The table below covers 11 crystals that contain copper. The density and mean nearest-neighbour distance in it were calculated with MACE-MPA-0, using MACE. The mean atomic mass is set by the formula alone, and the calculations don't enter into it.

```
crystal       structure  mean atomic mass (u)  density (g/cm³)  mean nearest-neighbour distance (Å)
CoCu3Pt2           P3m1                106.62             13.2                               2.5776
CuAu2Ge3          P-3m1                112.56              9.9                               2.6235
Zn2CuAu         Heusler                 97.82             11.0                               2.6749
AlGaCu2Se2S2         C2                 55.73              4.5                               2.3418
MgCuPb2O4        P4/mmm                 70.78              7.1                               2.0715
Ni3CuSn2           Immm                 79.51              8.9                               2.5420
HfCo2Cu            P3m1                 89.98             10.7                               2.5207
GaInCu2Se4         Ama2                 78.44              5.4                               2.4465
LiCu3O8            Amm2                 27.13              4.0                               1.7672
GdCuSn           P6_3mc                113.17              8.4                               2.8037
CuAg2Bi            P3m1                122.07              9.7                               2.7816
```

A crystal with a larger mean nearest-neighbour distance here usually also has a higher mean atomic mass, though it isn't a strict rule. If you compare Zn2CuAu with CoCu3Pt2, it goes against the trend. Zn2CuAu has the larger mean nearest-neighbour distance (2.6749 Å against 2.5776 Å), and still its mean atomic mass (97.82 u) is lower than that of CoCu3Pt2 (106.62 u). The mean nearest-neighbour distance spans from 1.7672 Å for LiCu3O8 up to 2.8037 Å for GdCuSn.